**Table of Fermi velocity, net spin moment per atom and density of states near the Fermi level for crystals that contain nickel**

The following table gathers 7 crystals that contain nickel, together with their Fermi velocity, net spin moment per atom and density of states near the Fermi level as calculated at the PBEsol level in FLEUR.

```json
[
  {"crystal": "Al2CoNi", "structure": "P4/mmm", "mean Fermi velocity (×10⁵ m/s)": 3.84, "net moment per atom (μB)": 0.12, "DOS within 0.2 eV of the Fermi level (states/eV per atom)": 0.549},
  {"crystal": "MnNi2Sn", "structure": "Heusler", "mean Fermi velocity (×10⁵ m/s)": 4.41, "net moment per atom (μB)": 0.99, "DOS within 0.2 eV of the Fermi level (states/eV per atom)": 0.659},
  {"crystal": "FeNi", "structure": "Pmmn", "mean Fermi velocity (×10⁵ m/s)": 2.84, "net moment per atom (μB)": 1.56, "DOS within 0.2 eV of the Fermi level (states/eV per atom)": 0.887},
  {"crystal": "CoNiCu2", "structure": "P3m1", "mean Fermi velocity (×10⁵ m/s)": 3.22, "net moment per atom (μB)": 0.54, "DOS within 0.2 eV of the Fermi level (states/eV per atom)": 0.908},
  {"crystal": "Fe2NiPt", "structure": "P3m1", "mean Fermi velocity (×10⁵ m/s)": 2.87, "net moment per atom (μB)": 1.57, "DOS within 0.2 eV of the Fermi level (states/eV per atom)": 1.008},
  {"crystal": "CoNi2Pt", "structure": "R-3m", "mean Fermi velocity (×10⁵ m/s)": 3.11, "net moment per atom (μB)": 0.83, "DOS within 0.2 eV of the Fermi level (states/eV per atom)": 1.206},
  {"crystal": "Ni3Au", "structure": "Cu3Au type", "mean Fermi velocity (×10⁵ m/s)": 2.21, "net moment per atom (μB)": 0.41, "DOS within 0.2 eV of the Fermi level (states/eV per atom)": 1.687}
]
```

If you compare the net spin moment per atom with the Fermi velocity, you will not find a consistent pattern in this table. For the 3 crystals in the table that contain cobalt, the net spin moment per atom averages 0.50 μB. The other crystals have a mean net spin moment per atom of 1.13 μB.